For 7 crystals that contain sulfur, the formation energy, volume per atom and minimum direct gap listed here were calculated with PBE+D3(BJ), using GPAW. As for the mean atomic mass, it follows from the formula and involves no calculation.

| crystal | mean atomic mass (u) | formation energy (eV/atom) | volume per atom (Å³) | minimum direct gap (eV) |
|---|---|---|---|---|
| SiS2 (P4_2/nmc) | 30.74 | -0.6995 | 20.5 | 1.895 |
| As2S3 (P2_1/c) | 49.20 | -0.2132 | 21.8 | 1.741 |
| Pd3P2S8 (P-3m1) | 49.05 | -0.3651 | 22.3 | 1.536 |
| In4Te2SeS (Cm) | 103.19 | -0.3840 | 30.9 | 0.235 |
| Zn2SeS (P6_3mc) | 60.45 | -0.7575 | 20.9 | 1.541 |
| WMo3S8 (Imm2) | 60.68 | -1.0065 | 17.3 | 1.488 |
| ZrPtSe2S2 (P2/m) | 84.73 | -0.8829 | 21.2 | 0.553 |

Crystals with a higher formation energy mostly have a larger volume per atom as well. An exception appears with SiS2 and ZrPtSe2S2. Although SiS2 has the higher formation energy (-0.6995 eV/atom against -0.8829 eV/atom), its volume per atom of 20.5 Å³ is smaller than the 21.2 Å³ of ZrPtSe2S2. A further exception is found for As2S3 and In4Te2SeS. As2S3 has the higher formation energy (-0.2132 eV/atom against -0.3840 eV/atom), yet its volume per atom of 21.8 Å³ is smaller than the 30.9 Å³ of In4Te2SeS. With -0.2132 eV/atom, As2S3 has the highest formation energy in the table, and WMo3S8 has the lowest, at -1.0065 eV/atom.